For 16 crystals that contain calcium, we collect here the volume per atom, density and formation energy as calculated with SevenNet-0 using SevenNet. Unlike the other columns, the mean atomic mass comes from the formula alone rather than from the calculations.

```
crystal     structure  volume per atom (Å³)  density (g/cm³)  mean atomic mass (u)  formation energy (eV/atom)
CaTi2Pb2       P4/nmm                26.533              6.9                110.04                        0.12
CaIn2BiP       P6_3mc                30.363              5.6                101.93                       -0.39
Ca2Pd3Ge         R-3m                19.109              6.8                 78.67                       -0.81
BaCaMg2Zn2       Amm2                27.062              3.6                 59.46                       -0.15
CaOsSO2        P4/mmm                15.039              6.5                 58.87                       -1.35
CaTa2SnO7        Imma                13.669              7.0                 57.52                       -2.67
CaIrO3           Cmcm                11.668              8.0                 56.06                       -1.71
CaZrTiPbO6      F-43m                13.351              6.0                 48.24                       -2.73
BaCaRu2O6        Imm2                12.724              6.2                 47.55                       -1.76
CaS3             Pmm2                21.373              2.6                 34.06                       -0.81
SrCaTi2O6        P4mm                12.207              4.3                 31.94                       -3.16
SrCaTi2O6        Imm2                11.933              4.4                 31.94                       -3.17
CaMg2        P6_3/mmc                28.388              1.7                 29.56                       -0.11
Ca2LiRuO6        I4/m                11.371              4.1                 28.42                       -1.90
Ca2Mg2OF6        Pmmn                12.958              3.0                 23.52                       -3.47
CaLi2SiO4       I-42m                10.645              2.8                 18.25                       -2.71
```

Of all entries, CaIn2BiP shows the largest volume per atom, 30.363 Å³, and CaLi2SiO4 the smallest, 10.645 Å³. Looking down the table, the crystals with a larger volume per atom mostly show a higher formation energy as well. Not every crystal follows this pattern. Compare CaZrTiPbO6 and CaIrO3, whose volume per atom values are 13.351 Å³ and 11.668 Å³, respectively. Although the volume per atom of CaZrTiPbO6 is larger, its formation energy (-2.73 eV/atom) is lower than that of CaIrO3 (-1.71 eV/atom). Taken as a group, the 10 crystals that contain oxygen show a mean volume per atom of 12.556 Å³. For the remaining crystals the mean is 25.471 Å³. As with any such study, the calculations do not show which of these crystals can be made, and some of them have only ever existed on paper.